### Effective hole mass and band gap across crystals of space group Pmm2

We ran PBE+D3(BJ) calculations in GPAW 26.7.0 on 9 crystals of space group Pmm2, and what you see in the table are the resulting effective hole mass and band gap. The mean atomic mass column is just worked out from the formula of each crystal.

```
crystal      hole mass (mₑ)  mean atomic mass (u)  band gap (eV)
ZrGePb2O6               0.5                  67.4           2.11
HfTiGe2O8               3.8                  41.6           2.06
GaB3P2N2                0.5                  24.0           0.32
SrPbAsBr                0.9                 112.4           0.31
Cd2Hg2I5Cl3             0.8                 113.9           1.26
MgSn3O4                 0.6                  55.6           0.42
ZrHfGe2O8               1.4                  45.2           1.06
CdPbTeSe                0.5                 131.5           0.49
AlGa3P4                 0.2                  45.0           1.65
```

- If you try to match mean atomic mass against band gap, nothing systematic comes out here.
- For SrPbAsBr and Cd2Hg2I5Cl3 the mean atomic mass hardly differs (112.4 u and 113.9 u), while the band gap clearly does (0.31 eV and 1.26 eV).
- For band gap, the two ends are ZrGePb2O6 at 2.11 eV and SrPbAsBr at 0.31 eV.

So the band gaps here, from PBE+D3(BJ), are likely smaller than measured ones, as is usual for this method.